Density and mean nearest-neighbour distance across crystals of space group R3m that contain hydrogen

Calculations with PET-OMat-S in UPET 0.3.1 supplied the density and mean nearest-neighbour distance for the 9 crystals of space group R3m that contain hydrogen listed here.

\begin{tabular}{lrr}
\hline
crystal & density (g/cm³) & mean nearest-neighbour distance (Å) \\
\hline
TiMoHN & 7.058 & 2.095 \\
SrSbH & 4.349 & 2.154 \\
SrAsH & 4.001 & 1.969 \\
LiCuHBr & 3.728 & 1.946 \\
NdH3C3O6 & 3.393 & 1.288 \\
LaH3C3O6 & 3.187 & 1.292 \\
SrPH & 3.146 & 1.871 \\
YH3C3O6 & 2.923 & 1.280 \\
NaHO & 2.099 & 1.408 \\
\hline
\end{tabular}

A higher density usually goes along with a larger mean nearest-neighbour distance, although the pattern is not strict. The tendency does not hold everywhere. For NdH3C3O6, the density is 3.393 g/cm³, above the 3.146 g/cm³ of SrPH, but the mean nearest-neighbour distance of NdH3C3O6, 1.288 Å, is smaller than that of SrPH, 1.871 Å. In the series SrPH 1.871 Å, SrAsH 1.969 Å, SrSbH 2.154 Å, only one element changes, moving down a group of the periodic table, and the mean nearest-neighbour distance rises at every step. Although their densities are almost equal (3.187 g/cm³ for LaH3C3O6, 3.146 g/cm³ for SrPH), the two differ markedly in mean nearest-neighbour distance, at 1.292 Å and 1.871 Å.